The following elastic constant C33, Poisson's ratio and transverse speed of sound of 9 crystals that contain selenium come from calculations I ran in MACE 0.3.16 with MACE-MPA-0.

```
crystal             C33 (GPa)  Poisson's ratio  transverse speed of sound (km/s)
Hg5Se2S3 (R3m)             76           0.3585                             1.369
Ca8MgCdSe10 (P3m1)         85           0.3517                             2.011
CdHg2Se3 (P3m1)            65           0.3510                             1.385
ZnHgTeSe (P3m1)            74           0.3403                             1.509
Zn4HgSe2S3 (R3m)          114           0.3194                             2.127
MgZn4SeS4 (R3m)           119           0.3107                             2.691
Sn5Te2Se3 (R-3m)           55           0.2939                             1.830
Mg3SeO6 (R-3)             221           0.2627                             4.402
Sr5TeSe4 (I4/m)            87           0.2258                             2.404
```

At the top end of transverse speed of sound is Mg3SeO6 with 4.402 km/s. At the bottom end is Hg5Se2S3 with 1.369 km/s. I see a general tendency for transverse speed of sound and elastic constant C33 to increase together. Sn5Te2Se3 goes against this. Its transverse speed of sound is higher than that of Hg5Se2S3 (1.830 km/s against 1.369 km/s), yet its elastic constant C33 is lower (55 GPa against 76 GPa). Mean transverse speed of sound: 3.035 km/s for the 3 crystals that contain magnesium, 1.771 km/s for the rest.